**A table of volume per atom and net spin moment per atom for crystals that contain cobalt**

The table below lists the volume per atom and net spin moment per atom of 9 crystals that contain cobalt. All values were calculated with PBE in VASP 6.6.1.

```
crystal      structure  volume per atom (Å³)  net moment per atom (μB)
Hf6Co15Ni8       Fm-3m                 12.80                      0.64
CoMoSi4           Cmmm                 13.05                      0.16
Nb4Co7W2          R-3m                 13.44                      0.04
ZrCo2P12          C2/c                 15.49                      0.00
Ta4CoPt6Ge2       Pbam                 15.94                      0.15
InCoAgPd          P3m1                 16.64                      0.36
Zr9In14Co7       Fm-3m                 19.89                      0.06
La8Co3Rh2        Pm-3m                 26.87                      0.00
Cd3CoSe4          Amm2                 27.59                      0.38
```

If we compare the volume per atom with the net spin moment per atom, no clear pattern appears. Knowing one of them here does not tell us much about the other.